**Computed maximum zone-centre phonon frequency without LO shift and lattice parameter a, crystals of space group Pmmm that contain oxygen**

For 17 crystals of space group Pmmm that contain oxygen, maximum zone-centre phonon frequency without LO shift and lattice parameter a were calculated with SevenNet-l3i5, using SevenNet. The results are collected below. Unlike the other values, the mean atomic mass comes directly from the formula.

```
crystal     max. phonon at Γ, no LO shift (cm⁻¹)  mean atomic mass (u)  a (Å)
KNaNbBiO6                                    751                  46.0   4.12
KNaTaNbO6                                    849                  43.2   4.02
TiNbV2O8                                     756                  30.9   3.06
KNaNbSbO6                                    830                  37.3   4.02
KNaNbVO6                                     821                  30.2   3.95
SiGe2PbO8                                    832                  42.4   2.96
HfTi2TaO8                                    766                  48.6   3.07
Zr3GeO8                                      665                  39.5   3.61
CaCuTeO                                      520                  61.8   3.91
NbVO4                                        713                  34.6   3.09
Nb3VO8                                       580                  38.1   3.05
BaMgHfTiO6                                   796                  48.4   4.05
HfTa3O8                                      620                  70.8   3.00
HfTi2WO8                                     737                  48.8   3.15
CaCuSO                                       369                  37.9   3.60
HfV3O8                                       816                  38.3   3.10
ZrTi2WO8                                     726                  41.6   3.16
```

KNaNbBiO6 has the largest lattice parameter a in the table (4.12 Å), and SiGe2PbO8 has the smallest lattice parameter a (2.96 Å). Compared crystal by crystal, maximum zone-centre phonon frequency without LO shift and lattice parameter a follow no recognizable pattern. Splitting the table by whether the crystals contain sodium gives a mean lattice parameter a of 4.03 Å for those 4 and 3.29 Å for the others.